### A table of density, birefringence and electronic permittivity for crystals of space group I-4

Listed in the table are the density, birefringence and electronic permittivity of 10 crystals of space group I-4, computed with PBEsol using the VASP 6.6.1 code.

| crystal | density (g/cm³) | birefringence, extraordinary less ordinary index | electronic relative permittivity |
|---|---|---|---|
| Ba2SiGeN4 | 6.034 | -0.119 | 6.264 |
| SrMgMoPbO6 | 6.888 | 0.018 | 6.132 |
| SiGe5N8 | 5.434 | -0.003 | 5.534 |
| ZrSi5N8 | 3.872 | 0.025 | 5.485 |
| LuYV2O8 | 5.976 | -0.111 | 5.227 |
| Na2SbPN4 | 4.057 | 0.038 | 4.878 |
| Ba2WTeO8 | 5.973 | 0.008 | 3.602 |
| LiSnBO4 | 4.271 | 0.028 | 3.442 |
| LiSiBO4 | 2.747 | 0.012 | 2.752 |
| CdSO4 | 3.249 | 0.010 | 2.399 |

The density is highest for SrMgMoPbO6 (6.888 g/cm³) and lowest for LiSiBO4 (2.747 g/cm³). Crystals with a higher electronic permittivity tend to have a higher density as well, although the trend is not strict. Not every pair follows this pattern. Compare ZrSi5N8 and Ba2WTeO8: ZrSi5N8 has the higher electronic permittivity, 5.485 to 3.602, and still its density, 3.872 g/cm³, is lower than the 5.973 g/cm³ of Ba2WTeO8.